The following table gives the density and lattice parameter a of 7 crystals of space group P3m1 that contain nitrogen. Every value in it was calculated with r2SCAN+D3(BJ) in VASP.

```
crystal	density (g/cm³)	a (Å)
B8P3N5	2.50	2.55
AlB3P2N2	2.86	2.60
Al3B3As2N4	3.41	2.95
GaB2PN2	4.44	2.57
In3B5N8	4.67	2.64
B5Sb3N8	4.72	2.75
Ga2PN	5.26	3.41
```

The lattice parameter a ranges from 2.55 Å for B8P3N5 up to 3.41 Å for Ga2PN. Where the lattice parameter a is larger, the density is mostly higher as well. I would point to Al3B3As2N4 and In3B5N8 as a case that goes against this. Although Al3B3As2N4 has the larger lattice parameter a (2.95 Å, compared with 2.64 Å), its density (3.41 g/cm³) is lower than that of In3B5N8 (4.67 g/cm³).